## Films that contain oxygen: calculated surface energy and mean nearest-neighbour distance

What follows is a table of 10 films that contain oxygen with their surface energy and mean nearest-neighbour distance. None of the values is measured. All were calculated at the rigid-ion Morse level using LAMMPS 22 Jul 2025.

\begin{tabular}{lrrrr}
\hline
crystal & crystal structure & film & surface energy (J/m²) & mean nearest-neighbour distance (Å) \\
\hline
Cu2O(111) & Pn-3m & 12.5 Å & 0.7 & 1.842 \\
Mg3ZnO4(110) & P4/mmm & 8.5 Å & 1.1 & 2.096 \\
Sc2Si2O7(110) & C2/m & 5.1 Å & 1.2 & 1.683 \\
ZrTiO4(100) & C2/m & 12.1 Å & 1.3 & 1.916 \\
MgZnO2(010) & Cm & 8.2 Å & 1.3 & 1.942 \\
TiGeO4(100) & I-4m2 & 3.7 Å & 1.6 & 1.808 \\
ZrO2(100) & Pca2\_1 & 10.6 Å & 2.1 & 2.057 \\
ZrSiO4(110) & I4\_1/amd & 9.4 Å & 2.3 & 1.692 \\
SnO2(001) & P4\_2/mnm & 4.8 Å & 2.7 & 1.940 \\
GeO2(100) & Pbcn & 4.4 Å & 2.7 & 1.742 \\
\hline
\end{tabular}

A close match in mean nearest-neighbour distance does not guarantee one in surface energy. MgZnO2(010) and SnO2(001), at 1.942 Å and 1.940 Å, have surface energies of 1.3 J/m² and 2.7 J/m². The mean nearest-neighbour distance and the surface energy do not appear to be connected in any evident way here.